Using SevenNet-l3i5 as implemented in SevenNet, we computed the elastic constant C13 and minimum optical phonon frequency of 9 crystals of four elements, and the table shows them side by side.

| crystal | structure | C13 (GPa) | min. optical phonon at Γ (cm⁻¹) |
|---|---|---|---|
| Al4GaBi3O12 | R3 | 62.55 | 74.7 |
| Ba3Nb2PbO9 | P-3m1 | 68.84 | −96.4 |
| TiZnCS | R3m | 33.94 | 88.4 |
| Hf3Mo3Si2C4 | P-3m1 | 165.37 | 50.6 |
| Hf2TaNb2C5 | R3m | 184.61 | 71.9 |
| GaIn2SbN2 | P3m1 | 19.47 | 18.8 |
| Ga2InBiO6 | R3 | 96.66 | 103.8 |
| Ni3SnPbS2 | R-3m | 49.80 | 55.9 |
| CsLaSb2O7 | P4/mmm | 41.65 | 42.9 |

No other crystal in the table reaches the elastic constant C13 of Hf2TaNb2C5, 184.61 GPa, and none falls below that of GaIn2SbN2, 19.47 GPa. No clear link between elastic constant C13 and minimum optical phonon frequency emerges from these rows. The 3 crystals that contain carbon have a mean elastic constant C13 of 127.97 GPa, against 56.49 GPa for the rest. Imaginary phonon frequencies appear in the table as negative numbers. Any such entry means the structure, as shown, is not stable.